Here we have 8 hydrogen interstitials in crystals that contain oxygen, and the table gives their maximum atomic spin moment and gap between filled and empty levels as we calculate them with HSE06 in VASP. The geometry comes from another method: we relax each crystal structure with r2SCAN before computing anything else.

| crystal | crystal structure | defect | max. spin moment of an atom (μB) | gap between filled and empty levels (eV) |
|---|---|---|---|---|
| TaVO5 | Pnma | H interstitial, cell of 29 atoms | 0.380 | 3.2 |
| VSO5 | P4/n | H interstitial, cell of 29 atoms | 1.853 | 2.7 |
| AgCNO | R3m | H interstitial, cell of 33 atoms | 0.304 | 1.8 |
| HfTiO4 | Pc | H interstitial, cell of 25 atoms | 0.619 | 1.5 |
| NbFeO4 | P2/c | H interstitial, cell of 25 atoms | 4.241 | 0.9 |
| Ti2SnPb3O9 | P4mm | H interstitial, cell of 31 atoms | 0.251 | 0.8 |
| Ta2O5 | C2/c | H interstitial, cell of 29 atoms | 0.489 | 0.6 |
| Mn2O3 | Ia-3 | H interstitial, cell of 41 atoms | 3.877 | 0.0 |

The gap between filled and empty levels runs from 0.0 eV for the H interstitial in Mn2O3 up to 3.2 eV for the H interstitial in TaVO5. If we plot gap between filled and empty levels against maximum atomic spin moment for these crystals, we get no clear pattern.